Calculated surface energy, band gap, ionisation energy and electron affinity for films that contain fluorine

Here are 12 films that contain fluorine. For each one the table gives the surface energy, band gap, ionisation energy and electron affinity. These are calculated values, from PBE runs in the unnamed plane-wave code.

| crystal | crystal structure | film | surface energy (J/m²) | band gap (eV) | ionisation energy (eV) | electron affinity (eV) |
|---|---|---|---|---|---|---|
| RbF(001) | rock salt | 8.6 Å | 0.1 | 4.8 | 5.70 | 0.875 |
| SrF2(111) | fluorite | 10.2 Å | 0.3 | 6.3 | 7.66 | 1.373 |
| SrClF(100) | P4/nmm | 6.2 Å | 0.5 | 5.2 | 6.99 | 1.806 |
| Cs2TlMoF6(110) | Fm-3m | 13.5 Å | 0.2 | 1.0 | 3.02 | 2.049 |
| CaIF(11-20) | P6_3/mmc | 11.0 Å | 0.1 | 3.7 | 5.84 | 2.137 |
| NaHClF(11-20) | R3m | 4.1 Å | 0.1 | 5.3 | 7.47 | 2.170 |
| SnF2(001) | P4_12_12 | 6.4 Å | 0.3 | 2.9 | 5.61 | 2.751 |
| BaCdPF(100) | P4/nmm | 6.6 Å | 0.6 | 0.9 | 3.74 | 2.872 |
| RbTlSnF6(11-20) | P3m1 | 12.4 Å | 0.2 | 4.9 | 7.81 | 2.934 |
| CdF2(111) | fluorite | 12.7 Å | 0.3 | 3.1 | 8.27 | 5.201 |
| AgHF2(10-10) | R-3m | 7.8 Å | 0.3 | 0.7 | 6.11 | 5.406 |
| Au4N3F3(100) | C2 | 9.0 Å | 0.5 | 0.3 | 6.03 | 5.734 |

The largest band gap belongs to SrF2(111), with 6.3 eV. The smallest band gap belongs to Au4N3F3(100), with 0.3 eV. Crystals with a larger electron affinity tend to have a smaller band gap. The rule is not strict. Compare RbTlSnF6(11-20) and Cs2TlMoF6(110). RbTlSnF6(11-20) has the larger electron affinity, 2.934 eV against 2.049 eV. But its band gap, 4.9 eV, is larger than the 1.0 eV of Cs2TlMoF6(110). Likewise, compare NaHClF(11-20) with RbF(001). With 2.170 eV, NaHClF(11-20) has the larger electron affinity, while RbF(001) has 0.875 eV. Still, the band gap of NaHClF(11-20) is larger: 5.3 eV, whereas RbF(001) has 4.8 eV.